The table lists ionisation energy and electron affinity for 10 sheets that contain tin, calculated with r2SCAN+D3(BJ) in VASP. These calculations use structures relaxed earlier with PBE+D3(BJ).

\begin{tabular}{lrrr}
\hline
crystal & form & ionisation energy (eV) & electron affinity (eV) \\
\hline
SnS2 & 5 layers & 6.89 & 5.226 \\
Sn3Se2S4 & single layer & 6.45 & 5.182 \\
SnPbO2 & 2 layers & 5.59 & 3.662 \\
SnO2 & 3 layers & 8.66 & 6.053 \\
SnPb3I8 & 2 layers & 6.17 & 3.675 \\
BaSnF4 & 2 layers & 5.90 & 2.079 \\
SnSeS & 3 layers & 6.46 & 5.266 \\
Mg2SnBr6 & 2 layers & 6.45 & 3.392 \\
SnO & 4 layers & 4.34 & 3.926 \\
Na2SnH6O6 & 2 layers & 6.10 & 1.734 \\
\hline
\end{tabular}

Across the table, electron affinities and ionisation energies mostly rise together. Exceptions exist, among them SnO and Mg2SnBr6. The electron affinity of SnO is larger (3.926 eV versus 3.392 eV), while its ionisation energy is lower (4.34 eV versus 6.45 eV).